Crystals that contain indium and their elastic constant C33, elastic constant C44 and mean nearest-neighbour distance

We tabulate the elastic constant C33, elastic constant C44 and mean nearest-neighbour distance for 16 crystals that contain indium. Every entry was calculated. The method is PBEsol, and the program is the unnamed code.

```
crystal,C33 (GPa),C44 (GPa),mean nearest-neighbour distance (Å)
Sc2AlIn2N5 (R3m),402.59,100,2.207
In5BN6 (P31m),280.54,64,1.906
YScInN3 (I4mm),271.01,115,2.252
Sc2AlInO6 (R3),266.40,81,1.978
Hf2InN (P6_3/mmc),255.60,103,2.438
LuGaIn2O6 (P-6m2),242.84,64,2.065
YSc2InP4 (I4/mmm),181.93,40,2.700
Al2GaIn2P5 (R3m),149.86,35,2.394
GaIn4P5 (R3m),133.82,30,2.485
In6AsP5 (P3m1),121.10,27,2.551
In5SbAsP3 (R3m),108.03,24,2.586
AlIn4As3P2 (I-4m2),89.55,41,2.537
InCuSe2 (I-42d),81.87,32,2.449
Ca4In4Sb3As (R3m),73.44,29,2.910
InBiS3 (R3c),72.94,16,2.598
MgGaInTe4 (I-4),41.04,21,2.684
```

Crystals with a higher elastic constant C33 mostly have a smaller mean nearest-neighbour distance. This is a tendency, not a strict rule. YSc2InP4 and InCuSe2 go against this tendency. YSc2InP4 has the higher elastic constant C33, 181.93 GPa against 81.87 GPa. Yet its mean nearest-neighbour distance is larger, 2.700 Å against 2.449 Å. Ca4In4Sb3As has the largest mean nearest-neighbour distance in the table, at 2.910 Å. In5BN6 has the smallest, at 1.906 Å.